**Crystals of space group Pm-3m: Debye temperature and volume per atom**

Here we have calculated the Debye temperature and volume per atom for 10 crystals of space group Pm-3m, using CHGNet 0.3.0 as the method and the chgnet package as the program, and collected the results in a table.

| crystal | elastic Debye temperature (K) | volume per atom (Å³) |
|---|---|---|
| Pb4TeSe3 | 69.70 | 31.266 |
| Sr3BiN | 127.11 | 28.991 |
| CeRh3B | 209.17 | 15.278 |
| Mg3CdO4 | 481.67 | 10.972 |
| Mg3CuO4 | 609.91 | 9.589 |
| MgCd3O4 | 359.68 | 12.870 |
| Se | 170.29 | 21.821 |
| Ba3PbO | 124.56 | 34.214 |
| NdRh3B | 221.96 | 15.510 |
| Hf4C3N | 381.19 | 12.321 |

Reading down the column, we find that the Debye temperature is highest for Mg3CuO4, at 609.91 K, and lowest for Pb4TeSe3, at 69.70 K. As a rule of thumb for this table, a larger volume per atom mostly comes with a lower Debye temperature, even if not every pair of crystals follows it. We should not expect the rule to hold for every pair. For Ba3PbO and Pb4TeSe3, the volume per atom values are 34.214 Å³ and 31.266 Å³, so Ba3PbO has the larger one, but the Debye temperature values are 124.56 K and 69.70 K, and the Debye temperature of Ba3PbO is higher. It can also help to split the table into groups. The 3 crystals that contain magnesium have a mean Debye temperature of 483.75 K, while the rest have a mean of 186.28 K.